# Calculated electron affinity, band gap and ionisation energy for films with (110) faces

This table lists the electron affinity, band gap and ionisation energy of 13 films with (110) faces, calculated with HSE06 in VASP 6.6.1. Before the present calculations, each structure was relaxed with r2SCAN.

<table>
<tr><th>crystal</th><th>crystal structure</th><th>film</th><th>electron affinity (eV)</th><th>band gap (eV)</th><th>ionisation energy (eV)</th></tr>
<tr><td>YPtSb(110)</td><td>half-Heusler</td><td>9.2 Å</td><td>3.50</td><td>0.224</td><td>3.724</td></tr>
<tr><td>GaN(110)</td><td>rock salt</td><td>7.5 Å</td><td>4.81</td><td>0.246</td><td>5.053</td></tr>
<tr><td>ScNiSb(110)</td><td>half-Heusler</td><td>10.7 Å</td><td>3.65</td><td>0.313</td><td>3.966</td></tr>
<tr><td>BeSnSb2(110)</td><td>I-42d</td><td>10.7 Å</td><td>4.43</td><td>0.455</td><td>4.886</td></tr>
<tr><td>TiRuTe(110)</td><td>half-Heusler</td><td>10.7 Å</td><td>3.50</td><td>0.880</td><td>4.384</td></tr>
<tr><td>LaBiTe2O(110)</td><td>P4/nmm</td><td>8.5 Å</td><td>3.90</td><td>0.907</td><td>4.806</td></tr>
<tr><td>HgS(110)</td><td>zinc blende</td><td>16.6 Å</td><td>4.99</td><td>1.068</td><td>6.063</td></tr>
<tr><td>InSb(110)</td><td>zinc blende</td><td>11.7 Å</td><td>3.71</td><td>1.196</td><td>4.904</td></tr>
<tr><td>HgSe(110)</td><td>zinc blende</td><td>6.5 Å</td><td>4.37</td><td>1.422</td><td>5.795</td></tr>
<tr><td>InAgSe2(110)</td><td>I-42d</td><td>8.6 Å</td><td>4.27</td><td>1.986</td><td>6.261</td></tr>
<tr><td>TiO2(110)</td><td>I4_1/amd</td><td>4.0 Å</td><td>3.58</td><td>3.443</td><td>7.020</td></tr>
<tr><td>AlN(110)</td><td>zinc blende</td><td>6.2 Å</td><td>2.79</td><td>3.753</td><td>6.545</td></tr>
<tr><td>LaVO4(110)</td><td>I4_1/amd</td><td>7.9 Å</td><td>3.69</td><td>4.421</td><td>8.114</td></tr>
</table>

A larger band gap goes, for most of the crystals, with a higher ionisation energy. TiRuTe(110) and GaN(110) run against the tendency: with a band gap of 0.880 eV against 0.246 eV, TiRuTe(110) has the larger band gap, whereas its ionisation energy, 4.384 eV against 5.053 eV, is lower. For the 4 crystals that contain antimony, the ionisation energy averages 4.370 eV. The other crystals average 6.005 eV.